For 16 crystals that contain caesium, the net spin moment per atom and volume per atom were computed with PBE, using Quantum ESPRESSO 7.5. The results are given in the table.

| crystal | net moment per atom (μB) | volume per atom (Å³) |
|---|---|---|
| Cs2LiOs2O6 (R-3) | 0.047 | 26.9 |
| Cs2TiAgF6 (Fm-3m) | 0.099 | 18.6 |
| Cs2NiAuF6 (Fm-3m) | 0.100 | 17.0 |
| Cs3CuF5 (P4/mbm) | 0.111 | 23.8 |
| Cs2VBiO4 (C2) | 0.250 | 25.5 |
| CsCrP2Te7 (C2) | 0.273 | 40.2 |
| CsIn2MoF6 (Fm-3m) | 0.300 | 22.6 |
| CsTiBr3 (P6_3/mmc) | 0.301 | 33.2 |
| Cs3CoBr5 (I4/mcm) | 0.333 | 41.6 |
| Cs2MnAuCl6 (P-3m1) | 0.400 | 30.3 |
| CsLiCoF4 (P4/mmm) | 0.429 | 17.0 |
| Cs2TlFeF6 (Fm-3m) | 0.500 | 20.7 |
| Cs2NaFeF6 (Fm-3m) | 0.500 | 17.5 |
| CsMn2B2 (I4/mmm) | 0.764 | 19.7 |
| Cs2MnS2 (Ibam) | 1.000 | 34.0 |
| CsMn2Bi2 (I4/mmm) | 1.685 | 33.7 |

- For this set of crystals, the net spin moment per atom does not follow the volume per atom in any obvious way.
- Although the volume per atom of CsTiBr3 (33.2 Å³) is close to that of CsMn2Bi2 (33.7 Å³), their net spin moments per atom differ clearly, at 0.301 μB and 1.685 μB.
- The mean net spin moment per atom is 0.962 μB for the 4 crystals that contain manganese and 0.270 μB for all others.
- The net spin moment per atom ranges from 0.047 μB for Cs2LiOs2O6 to 1.685 μB for CsMn2Bi2.

A word of caution: calculations like these cannot show whether all of these crystals can be made, and a few of them exist only on paper.